Calculated values of the density, lattice parameter c and mean nearest-neighbour distance are given below for 7 crystals of space group P4/mmm that contain sulfur. They were obtained with rVV10, using VASP.

```
crystal  density (g/cm³)   c (Å)  mean nearest-neighbour distance (Å)
Hg2SeS             8.922  5.7642                                 2.88
CdPbS2             6.516  5.8005                                 2.90
CdSnSeS            5.699  5.7532                                 2.88
CdSnS2             5.262  5.7092                                 2.85
Ge2TeS             5.037  5.8566                                 2.93
GeSnS2             4.532  5.7217                                 2.86
MgSnS2             3.865  5.6190                                 2.81
```

The values of the lattice parameter c extend from 5.6190 Å, obtained for MgSnS2, up to 5.8566 Å, obtained for Ge2TeS. The mean nearest-neighbour distance tends to be larger where the lattice parameter c is larger.